## Data brief: ionisation energy, electron affinity and minimum direct gap of films with (11-20) faces

The table lists the ionisation energy, electron affinity and minimum direct gap of 9 films with (11-20) faces, calculated with HSE06 in VASP. The crystal structures had been relaxed beforehand with PBE.

```
crystal          crystal structure             film  ionisation energy (eV)  electron affinity (eV)  minimum direct gap (eV)
MgCdS2(11-20)                 P3m1            8.2 Å                    7.01                    3.51                      3.5
AlN(11-20)                wurtzite            7.8 Å                    6.49                    2.60                      3.9
Cd3TeSeS(11-20)               P3m1            4.4 Å                    6.27                    3.44                      2.8
AlInP2(11-20)                  R3m            6.1 Å                    5.89                    4.61                      1.3
CdHgTeSe(11-20)                R3m            9.1 Å                    5.80                    4.15                      1.6
SiGe3(11-20)                  P3m1  8.0 Å, H-capped                    5.13                    3.08                      2.4
GeSnTeSe(11-20)                R3m            6.4 Å                    5.06                    4.11                      1.3
Sn2SeS(11-20)                 R-3m            8.4 Å                    5.02                    3.56                      1.6
GaInSb2(11-20)                 R3m            6.8 Å                    4.97                    4.29                      1.0
```

As a tendency, a larger minimum direct gap goes with a smaller electron affinity. For MgCdS2(11-20) and SiGe3(11-20) the order is different: MgCdS2(11-20) has the larger minimum direct gap (3.5 eV versus 2.4 eV), while its electron affinity (3.51 eV) is larger than that of SiGe3(11-20) (3.08 eV). Of all the entries, AlN(11-20) has the largest minimum direct gap, at 3.9 eV. The smallest minimum direct gap, 1.0 eV, is found for GaInSb2(11-20).